Crystals of space group P4mm that contain oxygen compared by lattice parameter a and effective hole mass

For 8 crystals of space group P4mm that contain oxygen, the lattice parameter a and effective hole mass shown below come from calculations with rev-vdW-DF2, run in Quantum ESPRESSO. Of all the numbers in the table, only the mean atomic mass is fixed by the formula instead of calculated.

```json
[
  {"crystal": "MgGeO2", "mean atomic mass (u)": 32.2, "a (Å)": 3.775, "hole mass (mₑ)": 1.702},
  {"crystal": "GeSnO2", "mean atomic mass (u)": 55.8, "a (Å)": 3.715, "hole mass (mₑ)": 1.145},
  {"crystal": "CdPbO2", "mean atomic mass (u)": 87.9, "a (Å)": 4.189, "hole mass (mₑ)": 1.064},
  {"crystal": "MgSnO2", "mean atomic mass (u)": 43.8, "a (Å)": 3.877, "hole mass (mₑ)": 1.004},
  {"crystal": "LiSbO2", "mean atomic mass (u)": 40.2, "a (Å)": 3.804, "hole mass (mₑ)": 0.988},
  {"crystal": "ZnSnO2", "mean atomic mass (u)": 54.0, "a (Å)": 3.883, "hole mass (mₑ)": 0.910},
  {"crystal": "PbZrO3", "mean atomic mass (u)": 69.3, "a (Å)": 4.144, "hole mass (mₑ)": 0.590},
  {"crystal": "PbTiO3", "mean atomic mass (u)": 60.6, "a (Å)": 3.888, "hole mass (mₑ)": 0.492}
]
```

CdPbO2 tops the list for lattice parameter a with 4.189 Å, while GeSnO2 comes last with 3.715 Å. By and large, the higher the mean atomic mass, the larger the lattice parameter a.

Not every pair fits. With a mean atomic mass of 55.8 u, GeSnO2 is ahead of MgSnO2 at 43.8 u, but its lattice parameter a of 3.715 Å is smaller than the 3.877 Å of MgSnO2. The 3 crystals that contain lead have a mean lattice parameter a of 4.074 Å, the others one of 3.811 Å.